## Computed values of density, volume per atom and density of states near the Fermi level, crystals that contain rhodium

This table holds the calculated density, volume per atom and density of states near the Fermi level of 9 crystals that contain rhodium. The calculations were done in GPAW 26.7.0 at the PBE level.

| crystal | structure | density (g/cm³) | volume per atom (Å³) | DOS within 0.2 eV of the Fermi level (states/eV per atom) |
|---|---|---|---|---|
| RhSi | P2_1/c | 8.00 | 13.590 | 0.095 |
| YRh2Ge2 | I4/mmm | 8.20 | 17.815 | 0.513 |
| MnRh2Si | Heusler | 8.88 | 13.509 | 0.502 |
| Al3Rh2Ir | Cmmm | 9.70 | 13.671 | 0.310 |
| Al2PtRh | P4/mmm | 10.27 | 14.230 | 0.413 |
| MnNiRhPb | F-43m | 11.20 | 15.707 | 0.812 |
| RhW | CsCl type | 15.47 | 15.391 | 1.734 |
| LaRh3B | Pm-3m | 9.62 | 15.820 | 0.749 |
| Al3Rh | Cu3Au type | 5.22 | 14.621 | 0.334 |

YRh2Ge2 has the largest volume per atom of all entries (17.815 Å³), while MnRh2Si has the smallest (13.509 Å³). In most cases, the crystal with the higher density of states near the Fermi level also has the larger volume per atom. An exception: RhW has a density of states near the Fermi level of 1.734 states/eV per atom and YRh2Ge2 one of 0.513 states/eV per atom, so the density of states near the Fermi level of RhW is higher. Even so, the volume per atom of RhW (15.391 Å³) is smaller than that of YRh2Ge2 (17.815 Å³).